Computed density of states near the Fermi level, density and mean nearest-neighbour distance for crystals of space group P6/mmm

Below are 6 crystals of space group P6/mmm with their density of states near the Fermi level, density and mean nearest-neighbour distance. The values come from calculations with LDA, run in VASP 6.6.1. The mean atomic mass needs no calculation. The formula alone fixes it.

| crystal | mean atomic mass (u) | DOS within 0.2 eV of the Fermi level (states/eV per atom) | density (g/cm³) | mean nearest-neighbour distance (Å) |
|---|---|---|---|---|
| BaSb2 | 127.0 | 0.54 | 6.2 | 3.20 |
| SrGe2 | 77.6 | 0.42 | 5.4 | 2.79 |
| SrCu5 | 67.6 | 0.49 | 7.6 | 2.53 |
| TaP2 | 81.0 | 0.63 | 9.5 | 2.52 |
| AlNi | 42.8 | 0.37 | 5.3 | 2.41 |
| HfBe5 | 37.3 | 0.23 | 6.4 | 2.20 |

The density of states near the Fermi level ranges from 0.23 states/eV per atom for HfBe5 to 0.63 states/eV per atom for TaP2. The density of states near the Fermi level and the mean atomic mass tend to go together. A higher density of states near the Fermi level usually comes with a higher mean atomic mass. SrCu5 and SrGe2 go against this. The density of states near the Fermi level of SrCu5 is higher, 0.49 states/eV per atom against 0.42 states/eV per atom. Yet its mean atomic mass is lower, 67.6 u against 77.6 u.